Table of Young's modulus and maximum zone-centre phonon frequency without LO shift for crystals of four elements

The data set covers 10 crystals of four elements. For each of them the Young's modulus and maximum zone-centre phonon frequency without LO shift were calculated in UPET with PET-OMAD-S, and the results are listed in the table.

| crystal | structure | Young's modulus (GPa) | max. phonon at Γ, no LO shift (cm⁻¹) |
|---|---|---|---|
| Ta2WCN2 | Pm | 424.8 | 755.72 |
| Cs2HgGeCl6 | Amm2 | 28.2 | 218.73 |
| MgZn2CdTe4 | Pm | 43.3 | 260.87 |
| AlGaIn6P8 | Pm | 84.5 | 406.68 |
| Sr2VInS6 | Pmm2 | 50.5 | 453.28 |
| InBAsP | Pmm2 | 104.4 | 631.50 |
| WMoAs2P2 | Cm | 253.7 | 427.55 |
| ZrHf3TiN5 | Imm2 | 362.4 | 581.56 |
| Ga5InAs4P2 | Pm | 91.5 | 347.47 |
| BaNbAg2Sb4 | P4mm | 36.7 | 174.07 |

Across the table, crystals with a higher maximum zone-centre phonon frequency without LO shift tend to have a higher Young's modulus as well, although the trend is not strict. An example that runs the other way is Sr2VInS6, whose maximum zone-centre phonon frequency without LO shift of 453.28 cm⁻¹ is higher than the 347.47 cm⁻¹ of Ga5InAs4P2, while its Young's modulus, 50.5 GPa, is lower than the 91.5 GPa found for Ga5InAs4P2. Among the crystals listed, the highest maximum zone-centre phonon frequency without LO shift belongs to Ta2WCN2 (755.72 cm⁻¹) and the lowest maximum zone-centre phonon frequency without LO shift to BaNbAg2Sb4 (174.07 cm⁻¹).